Below are the maximum shift of a host atom and maximum gap near the Fermi level of 10 point defects in crystals that contain phosphorus, as calculated using PBE in Quantum ESPRESSO.

```
crystal	crystal structure	defect	max. shift of a host atom (Å)	max. gap near the Fermi level (eV)
Si5P6O25	R-3	O vacancy (site 3 of 5), cell of 35 atoms	0.4	5.6
Sc2AsPO8	I-4m2	As-on-Sc antisite (site 2 of 2), cell of 36 atoms	0.1	3.0
Al2Ga3P5	R3m	Ga-on-Al antisite (site 2 of 2), cell of 30 atoms	0.0	1.6
AlIn2AsP2	Imm2	As vacancy, cell of 29 atoms	0.5	0.9
B4P3N	Pmm2	B interstitial, cell of 33 atoms	1.4	0.7
Na4CuAuP2	C2/m	P vacancy, cell of 31 atoms	0.2	0.6
AlGa2As2P	I-4m2	Al-on-P antisite, +2% biaxial strain in the (001) plane, cell of 30 atoms	0.2	0.5
CuP2	P2_1/c	Cu interstitial, cell of 25 atoms	0.8	0.5
Al5BP6	Cm	H interstitial, cell of 37 atoms	0.7	0.4
GaInAsP	R3m	In-on-As antisite, −0.75% biaxial strain in the (0001) plane, cell of 28 atoms	0.1	0.4
```

No clear trend links maximum shift of a host atom with maximum gap near the Fermi level across these crystals.